**Maximum atomic spin moments of crystals that contain cobalt**

This table gives maximum atomic spin moments for 12 crystals that contain cobalt. The values are not measured. They were calculated with r2SCAN, using VASP. Only the mean atomic mass does not come from the calculations. It is computed from the formula.

```
crystal      structure  mean atomic mass (u)  max. spin moment of an atom (μB)
Co3O4            Fd-3m                  34.4                              2.82
Fe13Co3         P4/mmm                  56.4                              2.77
Ti2CoNiO6           R3                  30.9                              2.65
CoPb2TeO6        Fm-3m                  69.7                              2.63
CoPtBr6            R-3                  91.7                              2.51
CoPd8           I4/mmm                 101.1                              2.35
CoNi2Pd3          Amm2                  82.6                              2.23
Co4Ni5Cu3         Pmm2                  60.0                              2.01
Co3Au3Sn2         R-3m                 125.6                              1.92
CoRu5            P-3m1                  94.0                              1.72
TaCo2      cubic Laves                  99.6                              1.46
CoNiSn2           Pmma                  88.8                              1.25
```

The maximum atomic spin moment is largest for Co3O4, at 2.82 μB, and smallest for CoNiSn2, at 1.25 μB. The table shows a tendency for the mean atomic mass to decrease as the maximum atomic spin moment increases. Some crystals do not fit this tendency. The tendency does not hold for CoPd8 and CoNiSn2. For CoPd8, the maximum atomic spin moment is 2.35 μB and the mean atomic mass is 101.1 u. For CoNiSn2, they are 1.25 μB and 88.8 u. So CoPd8 has the larger maximum atomic spin moment but the higher mean atomic mass. A further exception is CoPtBr6 compared with Co4Ni5Cu3. The maximum atomic spin moment of CoPtBr6 is larger (2.51 μB versus 2.01 μB), while its mean atomic mass is higher (91.7 u versus 60.0 u). Ti2CoNiO6 and CoPb2TeO6 have nearly the same maximum atomic spin moment (2.65 μB and 2.63 μB), but clearly different mean atomic masses (30.9 u and 69.7 u). The 3 crystals that contain oxygen have a mean maximum atomic spin moment of 2.70 μB. The mean for the other crystals is 2.02 μB.